The table lists the mean nearest-neighbour distance, lattice parameter c and formation energy of 6 crystals of space group P4mm that contain silver, calculated with LDA in the unnamed code. The mean atomic mass is not a calculated result. It follows from the formula.

```
crystal    mean nearest-neighbour distance (Å)  c (Å)  formation energy (eV/atom)  mean atomic mass (u)
Cu2Ag2PF                                 2.232  5.038                       -0.24                 65.47
Cu2Ag2PCl                                2.400  5.801                        0.03                 68.21
Ti2InAg                                  2.775  6.322                       -0.07                 79.61
Cu2Ag2PI                                 2.442  7.361                        0.01                 83.45
Cu2Ag2PBr                                2.442  7.499                       -0.01                 75.62
Hf2InAg                                  2.929  8.029                       -0.15                144.92
```

The lattice parameter c ranges from 5.038 Å for Cu2Ag2PF to 8.029 Å for Hf2InAg. As a tendency, the lattice parameter c is larger where the mean atomic mass is higher. Ti2InAg and Cu2Ag2PBr go against it. Although the mean atomic mass of Ti2InAg (79.61 u) is higher than that of Cu2Ag2PBr (75.62 u), its lattice parameter c (6.322 Å) is smaller than the 7.499 Å of Cu2Ag2PBr. Across Cu2Ag2PF 5.038 Å, Cu2Ag2PCl 5.801 Å, Cu2Ag2PBr 7.499 Å, Cu2Ag2PI 7.361 Å, where one element moves down its group, the lattice parameter c shows no steady trend.